The following table gives the minimum direct gaps of 15 crystals that contain oxygen, as calculated in GPAW with LDA. All calculations used structures that had been relaxed beforehand with PBEsol. The mean atomic mass column follows from the chemical formula and does not depend on the calculations.

| crystal | minimum direct gap (eV) | mean atomic mass (u) |
|---|---|---|
| ScGaO3 (R-3) | 4.330 | 32.54 |
| Ba2LaAsO6 (Fm-3m) | 3.692 | 58.45 |
| KLaZr2O6 (Amm2) | 3.433 | 45.64 |
| TiO2 (Pnma) | 3.227 | 26.62 |
| Ba2TiSnO6 (Fm-3m) | 2.943 | 53.72 |
| Ba2TiSnO6 (P4/mmm) | 2.869 | 53.72 |
| ZrSi3O8 (Cmmm) | 2.780 | 25.29 |
| Hf2SiGeO8 (Cmm2) | 2.609 | 48.81 |
| HfTiPb2O6 (Fm-3m) | 2.428 | 73.68 |
| Ti2N2O (Cmc2_1) | 2.144 | 27.95 |
| Na2TeO4 (Cmcm) | 2.114 | 33.94 |
| SrCaTi2O6 (P4/mmm) | 1.918 | 31.94 |
| Nb2O5 (I4/mmm) | 0.953 | 37.97 |
| SiTeO4 (Cmmm) | 0.847 | 36.61 |
| NbSbO4 (Cmmm) | 0.402 | 46.44 |

There is no clear connection between the minimum direct gap and the mean atomic mass of these crystals.